### Crystals of space group I4/mmm compared by effective electron mass and minimum direct gap

Below are PBE values of effective electron mass and minimum direct gap for 6 crystals of space group I4/mmm, obtained with GPAW. Structures were relaxed beforehand with PBEsol. The mean atomic mass requires no calculation beyond the formula.

| crystal | mean atomic mass (u) | electron mass (mₑ) | minimum direct gap (eV) |
|---|---|---|---|
| Ca4As2O | 46.6 | 0.3 | 1.408 |
| Bi2SeO2 | 105.8 | 0.2 | 1.516 |
| Li2SiN2 | 14.0 | 0.4 | 1.930 |
| Li2GeN2 | 22.9 | 0.6 | 2.360 |
| K2MgH2F2 | 20.4 | 0.7 | 4.861 |
| Li2CN2 | 10.8 | 0.9 | 5.033 |

Li2CN2 has the largest effective electron mass (0.9 mₑ), Bi2SeO2 the smallest (0.2 mₑ). Where the effective electron mass is larger, the minimum direct gap is usually larger too. The trend does not hold for Ca4As2O and Bi2SeO2: with a larger effective electron mass (0.3 mₑ against 0.2 mₑ), Ca4As2O has a smaller minimum direct gap (1.408 eV against 1.516 eV). With only one element changing down its group, the effective electron mass goes up and down: Li2CN2 0.9 mₑ, Li2SiN2 0.4 mₑ, Li2GeN2 0.6 mₑ. Crystals that contain lithium (3 in total) average 0.6 mₑ in effective electron mass, the others 0.4 mₑ.